## Crystals of space group P3m1: calculated maximum zone-centre phonon frequency without LO shift and elastic constant C11

This table gathers calculated values of the maximum zone-centre phonon frequency without LO shift and elastic constant C11 for 18 crystals of space group P3m1. All of them come from GFN1-xTB calculations run in tblite 0.8.0.

| crystal | max. phonon at Γ, no LO shift (cm⁻¹) | C11 (GPa) |
|---|---|---|
| In3TlAs4 | 234.7 | 71.9 |
| Al2Ga4SbAs5 | 333.8 | 82.6 |
| SiSn2 | 351.6 | 88.3 |
| SiGe4Sn | 346.4 | 103.5 |
| AlGa3SbP3 | 442.2 | 103.5 |
| AlIn5P6 | 374.0 | 104.4 |
| GaInAsP3 | 381.1 | 104.9 |
| Al4As3P | 413.8 | 111.7 |
| SiGe11 | 315.0 | 120.9 |
| GaAlP2 | 369.6 | 123.9 |
| ZrWSe3S | 372.3 | 130.5 |
| W2Mo2SeS7 | 447.6 | 175.6 |
| NbW3SeS7 | 447.7 | 178.0 |
| GeC | 679.1 | 317.6 |
| TiSi3C4 | 780.0 | 355.8 |
| Si5PbC6 | 881.2 | 356.6 |
| B2AsN | 906.1 | 377.2 |
| Si4SnC5 | 863.9 | 400.4 |

For most pairs of crystals in the table, the one whose elastic constant C11 is higher also has the higher maximum zone-centre phonon frequency without LO shift. Not every pair fits the tendency. The elastic constant C11 of GaAlP2 (123.9 GPa) is higher than that of AlGa3SbP3 (103.5 GPa), but the maximum zone-centre phonon frequency without LO shift of GaAlP2, 369.6 cm⁻¹, is lower than the 442.2 cm⁻¹ found for AlGa3SbP3.

Likewise, SiGe11 has a higher elastic constant C11 than SiSn2 (120.9 GPa against 88.3 GPa), and still the maximum zone-centre phonon frequency without LO shift of SiGe11 is lower, with 315.0 cm⁻¹ compared with 351.6 cm⁻¹. Looking at the maximum zone-centre phonon frequency without LO shift column, B2AsN stands at the top with 906.1 cm⁻¹, whereas In3TlAs4, at 234.7 cm⁻¹, has the lowest maximum zone-centre phonon frequency without LO shift of the table.

Whether every crystal listed here can actually be made is not something these calculations reveal, and some are known only as hypothetical structures.